# Sheets that contain selenium: calculated minimum direct gap, electron affinity and ionisation energy

Listed below are 16 sheets that contain selenium together with their minimum direct gap, electron affinity and ionisation energy. These quantities were computed at the HSE06@PBE level, and GPAW was used for all calculations. The crystal structures had been relaxed beforehand with PBE+D3(BJ).

| crystal | form | minimum direct gap (eV) | electron affinity (eV) | ionisation energy (eV) |
|---|---|---|---|---|
| GeAsSe | single layer | 2.762 | 3.445 | 6.186 |
| Ga3SeS2 | 2 layers | 2.627 | 3.584 | 6.179 |
| HfSe2 | single layer | 2.420 | 4.598 | 5.912 |
| Ga3Se2S | 2 layers | 2.409 | 3.617 | 6.033 |
| Ga3InSe2S2 | 2 layers | 2.374 | 3.789 | 6.110 |
| SrSbSe3 | single layer | 2.362 | 4.394 | 6.506 |
| ZnCd3Se4 | 2 layers | 2.201 | 4.215 | 6.417 |
| ZrHf2SeS5 | 2 layers | 1.940 | 4.834 | 6.554 |
| ZrHfSeS3 | single layer | 1.761 | 4.781 | 6.495 |
| Bi2Se3 | single layer | 1.757 | 4.801 | 6.259 |
| HgSnSe2 | 3 layers | 1.646 | 4.608 | 5.768 |
| Ta2Se5 | 2 layers | 1.601 | 5.065 | 6.496 |
| PtSe2 | parallel, Se over Se | 1.534 | 4.323 | 5.676 |
| Hf2Se3S | single layer | 1.492 | 4.691 | 6.090 |
| Bi2Se2S | 2 layers | 0.904 | 4.923 | 5.805 |
| In2Sb2Te3Se3 | 2 layers | 0.848 | 4.775 | 5.502 |

On the whole, crystals with a larger minimum direct gap are found to have a smaller electron affinity. This tendency does not hold for ZrHf2SeS5 and PtSe2. Although ZrHf2SeS5 has the larger minimum direct gap of the two (1.940 eV against 1.534 eV), its electron affinity, 4.834 eV, is larger than that of PtSe2, 4.323 eV. The mean minimum direct gap amounts to 2.470 eV for the 3 crystals that contain gallium and to 1.787 eV for the others.